Using SIESTA 5.4.2 with PW91, the mean nearest-neighbour distance, density of states near the Fermi level and formation energy were calculated for 9 crystals that contain carbon. The table below shows what came out. We should keep in mind that the mean atomic mass is not a calculated result. It is simply read off from the formula.

```
crystal  structure  mean nearest-neighbour distance (Å)  DOS within 0.2 eV of the Fermi level (states/eV per atom)  mean atomic mass (u)  formation energy (eV/atom)
SiSn2C5        R3m                                1.797                                                        0.1                  40.7                       1.097
ZrHfC2        R-3m                                2.338                                                        0.1                  73.4                      −1.026
HfTaC2        R-3m                                2.266                                                        0.3                  95.9                      −0.924
SiC        WC type                                2.113                                                        0.3                  20.0                       1.086
ZrHfCN        P3m1                                2.308                                                        0.3                  73.9                      −1.374
WSiC2         P3m1                                1.957                                                        0.4                  59.0                       0.183
Hf2SnC    P6_3/mmc                                2.488                                                        0.4                 121.9                      −0.801
VSiC2         P3m1                                1.921                                                        0.4                  25.8                      −0.025
MoSiC2        P3m1                                1.951                                                        0.5                  37.0                       0.162
```

- As a rule, crystals with a higher formation energy have a smaller mean nearest-neighbour distance, though the rule does not hold in every case.
- One exception is given by SiC and VSiC2, with values of formation energy of 1.086 eV/atom and −0.025 eV/atom and values of mean nearest-neighbour distance of 2.113 Å and 1.921 Å. Here the crystal with the higher formation energy, SiC, has the larger mean nearest-neighbour distance.
- Likewise, Hf2SnC and ZrHfCN do not fit the tendency. The formation energy of Hf2SnC (−0.801 eV/atom) is higher than that of ZrHfCN (−1.374 eV/atom), while the mean nearest-neighbour distance of Hf2SnC (2.488 Å) is larger than the mean nearest-neighbour distance of ZrHfCN (2.308 Å).
- Of all the crystals in the table, SiSn2C5 has the highest formation energy, at 1.097 eV/atom, and ZrHfCN has the lowest formation energy, at −1.374 eV/atom.
- Taking the mean formation energy over the 5 crystals that contain silicon gives 0.501 eV/atom. For the remaining crystals, the mean is −1.031 eV/atom.